This table gives computed density of states near the Fermi level and defect formation energy for 12 point defects in crystals that contain titanium. The calculations used PBE as implemented in VASP 6.6.1.

```
crystal   crystal structure                                      defect  DOS within 0.4 eV of the Fermi level (states/eV per atom)  defect formation energy (eV)
Ti3Hg                 Pm-3n                Hg vacancy, cell of 31 atoms                                                       1.26                          2.91
Ti2CdPb              I4/mmm         Ti-on-Cd antisite, cell of 32 atoms                                                       1.03                          0.12
Ti8C5                  R-3m            O interstitial, cell of 27 atoms                                                       0.45                         -5.58
ZrTiN2               P4/mmm                Ti vacancy, cell of 31 atoms                                                       0.42                          2.54
TiN               rock salt            C interstitial, cell of 33 atoms                                                       0.39                          5.56
Zr3TiN4               Pm-3m         Zr-on-Ti antisite, cell of 32 atoms                                                       0.36                         -0.40
Ti2HgC2                P4mm          C-on-Hg antisite, cell of 40 atoms                                                       0.36                          2.66
TiRu              CsCl type            N interstitial, cell of 33 atoms                                                       0.34                          0.07
ZrHfTiN3               P3m1                Zr vacancy, cell of 23 atoms                                                       0.32                          2.48
TiTaC2               P4/mmm         Ta-on-Ti antisite, cell of 32 atoms                                                       0.30                          0.60
TiO                   P-62m  Ti vacancy (3-fold site), cell of 35 atoms                                                       0.29                          2.88
Ti3CN2                P-3m1  Ti vacancy (next to 6 N), cell of 23 atoms                                                       0.25                          3.96
```

In this set, the density of states near the Fermi level does not follow the defect formation energy in any clear way. Among these crystals, the density of states near the Fermi level is highest for the Hg vacancy in Ti3Hg (1.26 states/eV per atom). It is lowest for the Ti vacancy in Ti3CN2 (0.25 states/eV per atom). The defects are neutral. Their energies refer to atoms exchanged with the pure elements.